Entries: 11 crystals with the half-Heusler structure. Columns: net spin moment per atom and longitudinal speed of sound, as calculated with PBEsol in VASP 6.6.1.

| crystal | net moment per atom (μB) | longitudinal speed of sound (km/s) |
|---|---|---|
| GdAuSn | 2.33 | 3.7 |
| CoNiSi | 0.38 | 5.5 |
| GdNiSb | 2.33 | 4.4 |
| TbNiSb | 2.00 | 4.4 |
| MnCoS | 1.33 | 5.4 |
| FeNiSb | 1.12 | 4.5 |
| MnPtAs | 1.33 | 4.0 |
| MnNiSb | 1.33 | 5.0 |
| MnIrSb | 1.00 | 4.4 |
| GdNiBi | 2.33 | 3.9 |
| VNiP | 0.58 | 6.2 |

As a rule, though not without exceptions, a crystal with a larger net spin moment per atom has a lower longitudinal speed of sound. The comparison between MnCoS and MnIrSb breaks the pattern. The net spin moment per atom is 1.33 μB for MnCoS and 1.00 μB for MnIrSb, but the longitudinal speed of sound of MnCoS, 5.4 km/s, is higher than the 4.4 km/s found for MnIrSb. The longitudinal speed of sound ranges from 3.7 km/s for GdAuSn to 6.2 km/s for VNiP. The mean longitudinal speed of sound is 4.0 km/s among the 3 crystals that contain gadolinium and 4.9 km/s among the rest.